## Calculated lattice parameter a, density and density of states near the Fermi level of crystals of space group P4/mmm that contain nitrogen

For 8 crystals of space group P4/mmm that contain nitrogen, the lattice parameter a, density and density of states near the Fermi level were calculated in the unnamed plane-wave code at the HSE06 level and are listed in the table. The column for mean atomic mass is taken from the formula of each crystal rather than calculated.

```
crystal    mean atomic mass (u)   a (Å)  density (g/cm³)  DOS within 0.2 eV of the Fermi level (states/eV per atom)
Ga2PN                     46.11  3.3452              5.8                                                      0.306
HfTi2NbN4                 52.89  3.0764              8.5                                                      0.300
ZrNbN2                    53.04  3.1594              7.9                                                      0.367
HfNbV2N4                  53.66  3.0805              8.6                                                      0.292
HfNbMo2N4                 64.92  3.0897             10.3                                                      0.465
Hf3TiN4                   79.92  3.1511             12.0                                                      0.319
ZrHf3N4                   85.34  3.2021             12.2                                                      0.262
Hf3TaN4                   96.56  3.1681             14.2                                                      0.261
```

The density of states near the Fermi level and the lattice parameter a show no clear relation in this table. Across the table the lattice parameter a ranges from 3.0764 Å for HfTi2NbN4 to 3.3452 Å for Ga2PN. Whether all of these crystals can actually be made is not settled by calculations like these. Some exist only on paper.